SIESTA 5.4.2 was used with revPBE to calculate the density, mean nearest-neighbour distance and longitudinal speed of sound of the 12 crystals of two elements tabulated below.

| crystal | structure | density (g/cm³) | mean nearest-neighbour distance (Å) | longitudinal speed of sound (km/s) |
|---|---|---|---|---|
| SiC | P6_3mc | 3.12 | 1.9047 | 12.14 |
| SiC | zinc blende | 3.11 | 1.9082 | 12.18 |
| SiGe | zinc blende | 3.66 | 2.4580 | 6.44 |
| AlNi | CsCl type | 5.77 | 2.5202 | 6.46 |
| RuSi | CsCl type | 8.35 | 2.5548 | 6.62 |
| FePd3 | Cu3Au type | 10.40 | 2.7664 | 4.95 |
| CuPt3 | Cu3Au type | 17.94 | 2.7689 | 3.96 |
| HgS | rock salt | 9.01 | 2.7785 | 3.48 |
| MnPt3 | Cu3Au type | 17.25 | 2.7933 | 4.18 |
| Pd3Pt | Cu3Au type | 13.76 | 2.7995 | 4.22 |
| HfRu | CsCl type | 13.36 | 2.8262 | 4.93 |
| Ba3Sr | Fm-3m | 3.64 | 4.1997 | 3.27 |

On the whole, mean nearest-neighbour distance and longitudinal speed of sound move in opposite directions: where the mean nearest-neighbour distance is larger, the longitudinal speed of sound tends to be lower. One counter-example is HfRu, whose mean nearest-neighbour distance of 2.8262 Å is larger than the 2.7689 Å of CuPt3. Even so, its longitudinal speed of sound is higher, at 4.93 km/s compared with 3.96 km/s. Averaged over the 4 entries that contain silicon, the longitudinal speed of sound is 9.35 km/s, compared with 4.43 km/s for the rest. The highest longitudinal speed of sound in the table belongs to SiC (zinc blende) (12.18 km/s), and the lowest to Ba3Sr (3.27 km/s).